Computed density, formation energy and density of states near the Fermi level across crystals of space group Pmm2 that contain silicon

Here are 7 crystals of space group Pmm2 that contain silicon with their density, formation energy and density of states near the Fermi level. Every value was computed with PBE, and the runs were done in VASP.

| crystal | density (g/cm³) | formation energy (eV/atom) | DOS within 0.2 eV of the Fermi level (states/eV per atom) |
|---|---|---|---|
| Zr2TiVSi4 | 5.123 | −0.43 | 0.6 |
| Zr2HfTiSi4 | 6.238 | −0.51 | 0.5 |
| HfTiMo2Si4 | 7.014 | −0.34 | 0.5 |
| TiTaSiGe | 8.500 | −0.32 | 0.5 |
| ZrTaSiGe | 8.806 | −0.34 | 0.4 |
| Ta3VSi4 | 9.513 | −0.28 | 0.4 |
| HfTaSiGe | 11.012 | −0.28 | 0.5 |

- There is a general tendency for a higher density to come with a higher formation energy, with some exceptions.
- An exception to this trend shows up with Zr2TiVSi4 and Zr2HfTiSi4. Although Zr2TiVSi4 has the higher formation energy of the two (−0.43 eV/atom against −0.51 eV/atom), its density is lower, at 5.123 g/cm³ against 6.238 g/cm³.
- At the top of the range, the density of HfTaSiGe is highest, at 11.012 g/cm³. At the bottom sits Zr2TiVSi4, with 5.123 g/cm³.